# Calculated mean nearest-neighbour distance, density of states near the Fermi level and Fermi velocity of crystals of space group I4/mmm that contain copper

This table reports calculated mean nearest-neighbour distance, density of states near the Fermi level and Fermi velocity for 6 crystals of space group I4/mmm that contain copper. The calculations were made with WC in SIESTA.

```
crystal,mean nearest-neighbour distance (Å),DOS within 0.2 eV of the Fermi level (states/eV per atom),mean Fermi velocity (×10⁵ m/s)
Cu3Ag,2.62,0.282,11.3
MgCu2,2.54,0.306,10.5
AlCu3,2.55,0.313,9.8
Cu3Pt,2.58,0.324,7.5
NiCu3,2.48,0.454,5.5
HfCu2,2.61,0.489,2.7
```

Sorted by density of states near the Fermi level, the crystals stand in exactly the reverse of their order by Fermi velocity. At 0.489 states/eV per atom, the density of states near the Fermi level of HfCu2 is the highest in the set. The lowest density of states near the Fermi level belongs to Cu3Ag, with 0.282 states/eV per atom.